# Overview of density, minimum direct gap, volume per atom and formation energy in crystals that contain gallium

The values of density, minimum direct gap, volume per atom and formation energy shown here for 6 crystals that contain gallium come from PBEsol calculations carried out in VASP.

| crystal | density (g/cm³) | minimum direct gap (eV) | volume per atom (Å³) | formation energy (eV/atom) |
|---|---|---|---|---|
| Y3AlGa2N6 (Cm) | 5.1 | 1.91 | 14.129 | -1.13 |
| Ga5Sb2AsP2 (Cm) | 5.1 | 0.33 | 23.696 | -0.23 |
| Ga3SbAsP (Imm2) | 5.1 | 0.25 | 23.593 | -0.23 |
| Ga4SbAs2P (I-42m) | 5.2 | 0.46 | 23.301 | -0.27 |
| AlGa2N3 (Cc) | 5.2 | 2.47 | 11.062 | -0.91 |
| Li2Ga2Te3Se (Fmm2) | 5.2 | 0.30 | 24.369 | -0.57 |

The volume per atom and the minimum direct gap run roughly against each other in this table, in that a larger volume per atom usually comes with a smaller minimum direct gap. This does not hold for Ga5Sb2AsP2 and Ga3SbAsP. The volume per atom of Ga5Sb2AsP2 is larger (23.696 Å³ against 23.593 Å³), but its minimum direct gap of 0.33 eV is larger than the 0.25 eV of Ga3SbAsP. The minimum direct gap is largest for AlGa2N3 and smallest for Ga3SbAsP, at 2.47 eV and 0.25 eV respectively. The mean minimum direct gap is 0.35 eV for the 3 crystals that contain antimony and 1.56 eV for all the others.